Calculated substitution energy, change in volume per atom and distance to the site's neighbours of point defects in crystals that contain platinum

Calculations with PET-OMAD-S in UPET yield the substitution energy, change in volume per atom and distance to the site's neighbours of the 6 point defects in crystals that contain platinum in the table.

```
crystal     crystal structure                      defect  substitution energy (eV)  change in volume (%)  mean distance to neighbours (Å)
MgHgPtSi               P6_3mc  Ag-doped, cell of 32 atoms                    −0.476                  −0.9                             2.82
In2Pt            antifluorite  Zn-doped, cell of 24 atoms                     0.460                  −1.2                             2.71
Mg2Pt            antifluorite  Cd-doped, cell of 24 atoms                     0.462                   0.3                             2.73
NiPt3Si3Ge                 Pm  In-doped, cell of 32 atoms                     0.671                   1.8                             2.72
NiPtIr2Si4                 Pm  Au-doped, cell of 32 atoms                     1.537                   0.7                             2.63
AlPt                    P2_13  Cd-doped, cell of 32 atoms                     1.839                   1.3                             2.73
```

The change in volume per atom of In-doped NiPt3Si3Ge, 1.8 %, is the largest in the table, and that of Zn-doped In2Pt, −1.2 %, is the smallest. On the whole, the substitution energy rises with the change in volume per atom, though not in every case. The tendency does not hold for Ag-doped MgHgPtSi and Zn-doped In2Pt: the change in volume per atom of Ag-doped MgHgPtSi is larger (−0.9 % against −1.2 %), but its substitution energy, −0.476 eV, is lower than that of Zn-doped In2Pt, 0.460 eV. Each defect is neutral, and its energy refers to exchange of atoms with the pure elements.